Point defects in crystals that contain palladium: change in volume per atom and distance to the site's neighbours

This page collects calculated change in volume per atom and distance to the site's neighbours for 11 point defects in crystals that contain palladium. The calculations used r2SCAN as implemented in VASP.

```
crystal      crystal structure                      defect  change in volume (%)  mean distance to neighbours (Å)
PdTe                 NiAs type                    6.25% Bi                 3.623                           3.0504
PdTe2                     Pa-3  Bi-doped, cell of 24 atoms                 0.538                           2.8575
In7Pd3                   Im-3m  Cd-doped, cell of 40 atoms                −0.203                           2.8200
Pd                         fcc                    6.25% Cu                −1.291                           2.7340
LiPd2Sn                Heusler  Co-doped, cell of 32 atoms                −0.545                           2.6799
Ti5NiPd2Si8                 Pm                      20% Ta                 0.605                           2.6239
NiPdSi2                   Pmm2                     6.25% C                −1.010                           2.5503
LaPd2Ge2                I4/mmm                      10% Ga                 0.059                           2.5311
NiPdSi                   P-62m                    11.1% Ge                 0.858                           2.5274
Pd2Si             antifluorite  As-doped, cell of 24 atoms                 1.293                           2.5241
InPd5P                  P4/mmm  Se-doped, cell of 28 atoms                 1.589                           2.5101
```

The distance to the site's neighbours and the change in volume per atom show no clear relation in this table. Crystals that contain silicon (4 of them) average 2.5564 Å in distance to the site's neighbours, compared with 2.7404 Å for the remaining entries. Across the table the distance to the site's neighbours ranges from 2.5101 Å for Se-doped InPd5P to 3.0504 Å for PdTe with 6.25% Bi.